The table below listed the transverse speed of sound and volume per atom of 11 crystals that contain copper, all calculated with PET-MAD-S 1.6 in UPET.

| crystal | structure | transverse speed of sound (km/s) | volume per atom (Å³) |
|---|---|---|---|
| CuAgAu2Sn2 | Immm | 1.4 | 19.29 |
| CuTe | zinc blende | 1.5 | 24.92 |
| CuAuSn2 | R3 | 1.6 | 20.87 |
| InCuTe2 | R-3m | 1.6 | 24.78 |
| TlCuSeS | Pmm2 | 1.7 | 23.88 |
| LiCuAu | Imma | 2.1 | 15.89 |
| GaInCu2Se4 | I-42m | 2.1 | 23.16 |
| Cu4AgSn | F-43m | 2.1 | 14.21 |
| Ti3Cu2W | P4/mmm | 2.1 | 14.85 |
| GaCo2CuO4 | C2/m | 3.7 | 10.04 |
| Al2CuRu | Cmmm | 3.8 | 13.03 |

The largest volume per atom in the table belonged to CuTe, at 24.92 Å³, while GaCo2CuO4 had the smallest volume per atom, at 10.04 Å³. On the whole, the volume per atom was smaller where the transverse speed of sound was higher. For TlCuSeS compared with CuAgAu2Sn2, the tendency was reversed. The transverse speed of sound was 1.7 km/s against 1.4 km/s, while the volume per atom was 23.88 Å³ against 19.29 Å³, so TlCuSeS had the higher transverse speed of sound and still the larger volume per atom.